Computed gap between filled and empty levels and maximum atomic spin moment for nitrogen-doped crystals

The gap between filled and empty levels and maximum atomic spin moment of 7 nitrogen-doped crystals are listed in the table below. All values were calculated at the PBEsol level with Quantum ESPRESSO 7.5.

| crystal | crystal structure | defect | gap between filled and empty levels (eV) | max. spin moment of an atom (μB) |
|---|---|---|---|---|
| LiTaO3 | Cmcm | N-doped, cell of 30 atoms | 0.72 | 0.52 |
| MgZnCdO3 | P3m1 | N-doped, cell of 24 atoms | 0.00 | 0.39 |
| Si2CO6 | C2 | N-doped, cell of 54 atoms | 0.96 | 0.21 |
| SiSn3O8 | Cmmm | N-doped, cell of 24 atoms | 1.00 | 0.60 |
| TiSiC2 | P3m1 | N-doped, cell of 48 atoms | 0.00 | 0.08 |
| Ba3Ti2O7 | Fmm2 | N-doped, cell of 24 atoms | 0.00 | 0.61 |
| MgZnO2 | Pm | N-doped, cell of 24 atoms | 0.00 | 0.39 |

When the maximum atomic spin moment is compared with the gap between filled and empty levels, no clear pattern emerges. When the crystals are grouped, the 3 that contain silicon show a mean maximum atomic spin moment of 0.30 μB, while the remainder show 0.48 μB.